The basal-plane phonon-limited resistivity at 300 K, Fermi velocity and mean nearest-neighbour distance given below were computed for 8 crystals that contain cobalt at the r2SCAN level, with the unnamed code used for all runs.

```
crystal           basal-plane phonon-limited resistivity at 300 K (μΩ cm)  mean Fermi velocity (×10⁵ m/s)  mean nearest-neighbour distance (Å)
TaCo2Cu (P4/mmm)                                                     9.90                           4.348                                2.529
TaAlCoRh (P4mm)                                                     19.53                           4.552                                2.541
NbGaCo2 (P4/mmm)                                                    16.44                           4.275                                2.509
TaAlCoNi (P4mm)                                                     16.85                           3.927                                2.495
TaAlCoPt (P4mm)                                                     16.28                           3.774                                2.536
CoW (P4/mmm)                                                         6.76                           6.029                                2.621
NbCo2Rh (P4/mmm)                                                    10.36                           3.481                                2.611
TiAl2Co (P4/mmm)                                                    14.43                           3.346                                2.539
```

In terms of Fermi velocity, CoW comes out on top with 6.029 ×10⁵ m/s, and TiAl2Co at the bottom with 3.346 ×10⁵ m/s. In this set of crystals, mean nearest-neighbour distance and Fermi velocity do not appear to be related in any clear way. Although the mean nearest-neighbour distance is nearly equal for TaAlCoRh (2.541 Å) and TiAl2Co (2.539 Å), their Fermi velocity differs clearly: 4.552 ×10⁵ m/s against 3.346 ×10⁵ m/s.